## Work function and surface energy of films with (11-20) faces

The work function and surface energy of 8 films with (11-20) faces were calculated with PBE, using CP2K, and are given in the table.

```
crystal         crystal structure   film  work function (eV)  surface energy (J/m²)
WN2(11-20)               P6_3/mmc  8.8 Å                 3.9                   3.38
ZrHfCN(11-20)                P3m1  8.0 Å                 3.4                   2.83
ZrHf(11-20)               WC type  9.6 Å                 3.1                   1.75
CrSb(11-20)             NiAs type  6.0 Å                 4.5                   1.04
ZnPtSn2(11-20)              P-3m1  6.6 Å                 4.5                   0.74
CuAuSn2(11-20)              P-3m1  6.5 Å                 4.4                   0.72
AuPdSn2(11-20)              P-3m1  4.2 Å                 4.2                   0.57
GaSe(11-20)             NiAs type  5.7 Å                 5.1                   0.36
```

On the whole, surface energy runs against work function: the larger the work function, the lower the surface energy, with exceptions. CrSb(11-20) and AuPdSn2(11-20) go against this: CrSb(11-20) has the larger work function (4.5 eV against 4.2 eV) but the higher surface energy (1.04 J/m² against 0.57 J/m²). GaSe(11-20) has the largest work function at 5.1 eV. ZrHf(11-20) has the smallest work function at 3.1 eV.